## Table of defect formation energy and density of states near the Fermi level for nitrogen vacancies

The following data cover 12 nitrogen vacancies. Their defect formation energy and density of states near the Fermi level were calculated with PBE, using CP2K.

```
crystal	crystal structure	defect	defect formation energy (eV)	DOS within 0.4 eV of the Fermi level (states/eV per atom)
Nb2N	P-31m	N vacancy (site 2 of 2), cell of 26 atoms	3.730	0.51
Nb2V2CN3	Cm	N vacancy (next to 2 Nb and 4 V), cell of 31 atoms	1.347	0.51
TaMoN2	P-3m1	N vacancy (site 2 of 2), cell of 31 atoms	2.582	0.44
TiN	rock salt	N vacancy, cell of 31 atoms	2.715	0.43
ZrTi5N6	C2/m	N vacancy (next to 6 Ti), cell of 23 atoms	2.643	0.43
NbMoCN	P3m1	N vacancy, cell of 35 atoms	2.752	0.40
ZrHf3Nb2N6	P3m1	N vacancy (site 1 of 6), cell of 35 atoms	3.460	0.34
Zr2Hf3N5	C2/m	N vacancy (next to 5 Hf and 1 Zr), cell of 29 atoms	3.535	0.33
Zr3CN2	P-3m1	N vacancy, cell of 23 atoms	3.273	0.31
TaNb2N3	P-6m2	N vacancy (next to 3 Nb and 3 Ta), cell of 23 atoms	4.660	0.28
Hf4CN3	Cmmm	N vacancy (site 2 of 2), cell of 31 atoms	3.666	0.28
Hf4C3N	Pm-3m	N vacancy, cell of 31 atoms	4.095	0.21
```

Of the crystals listed, the N vacancy in TaNb2N3 has the highest defect formation energy (4.660 eV) and the N vacancy in Nb2V2CN3 the lowest defect formation energy (1.347 eV). Where the defect formation energy is higher, the density of states near the Fermi level is generally lower. Compare the N vacancy in Nb2N with the N vacancy in NbMoCN: the defect formation energy is 3.730 eV for the N vacancy in Nb2N and 2.752 eV for the N vacancy in NbMoCN, so higher for the N vacancy in Nb2N, whereas the density of states near the Fermi level of the N vacancy in Nb2N, 0.51 states/eV per atom, is higher than that of the N vacancy in NbMoCN, 0.40 states/eV per atom. Although their defect formation energies are almost equal, at 3.730 eV and 3.666 eV, the N vacancy in Nb2N and the N vacancy in Hf4CN3 differ clearly in density of states near the Fermi level: 0.51 states/eV per atom against 0.28 states/eV per atom.